Below are the effective electron mass and formation energy of 10 crystals of three elements, all calculated with PBE in Quantum ESPRESSO.

| crystal | structure | electron mass (mₑ) | formation energy (eV/atom) |
|---|---|---|---|
| TiSnO4 | P2_1/c | 1.5 | -2.1548 |
| Li3PO4 | Pmn2_1 | 0.6 | -2.4150 |
| Si2GeO6 | C2 | 0.5 | -2.3815 |
| YAl4N5 | Immm | 0.5 | -1.0882 |
| K3GaP2 | C2/c | 0.3 | -0.3937 |
| ScInN2 | P4/nmm | 0.3 | -0.7793 |
| GaAlP2 | Pmc2_1 | 0.3 | -0.5245 |
| Mg2Zn3O5 | R3m | 0.2 | -1.8906 |
| LiZnN | P-43m | 0.1 | -0.2114 |
| Cd5Se4S | R3m | 0.1 | -0.6335 |

The 4 crystals that contain oxygen have a mean effective electron mass of 0.7 mₑ, and the others one of 0.3 mₑ. Crystals with a higher formation energy mostly have a smaller effective electron mass, though not in every case. Against this, K3GaP2 has a higher formation energy than Mg2Zn3O5 (-0.3937 eV/atom against -1.8906 eV/atom), while its effective electron mass is larger: 0.3 mₑ against 0.2 mₑ.